### Table of minimum direct gap, electron affinity and ionisation energy for films with (110) faces

This table contains minimum direct gap, electron affinity and ionisation energy of 9 films with (110) faces, computed at the PBE0@PBE level with GPAW. Structural relaxation had been carried out separately, with PBE, prior to these calculations.

```
crystal        crystal structure    film  minimum direct gap (eV)  electron affinity (eV)  ionisation energy (eV)
Pb2SeS(110)               P4/mmm  12.2 Å                    2.308                   2.853                    5.16
CdS(110)             zinc blende  14.6 Å                    2.952                   4.064                    7.02
GaInN2(110)                I-42d   3.4 Å                    3.349                   3.672                    6.73
GaN(110)             zinc blende   6.4 Å                    3.435                   3.680                    7.02
SrS(110)               rock salt   8.6 Å                    3.864                   1.439                    5.30
CaO(110)               rock salt   3.4 Å                    4.428                   1.008                    5.44
CsKSnCl6(110)              F-43m   7.4 Å                    4.879                   3.721                    8.60
NaH(110)               rock salt   3.4 Å                    4.881                   0.880                    5.39
HfSiO4(110)             I4_1/amd   4.7 Å                    6.453                   3.051                    9.50
```

The electron affinity is largest for CdS(110) and smallest for NaH(110), with values of 4.064 eV and 0.880 eV respectively. Crystals with a larger electron affinity mostly have a higher ionisation energy as well. Not all crystals follow this pattern. For CdS(110), the electron affinity is 4.064 eV and thus larger than the 3.051 eV of HfSiO4(110), while the ionisation energy of CdS(110) (7.02 eV) is lower than that of HfSiO4(110) (9.50 eV). The crystals GaInN2(110) and CsKSnCl6(110) have nearly the same electron affinity (3.672 eV and 3.721 eV) but clearly different values of ionisation energy (6.73 eV and 8.60 eV).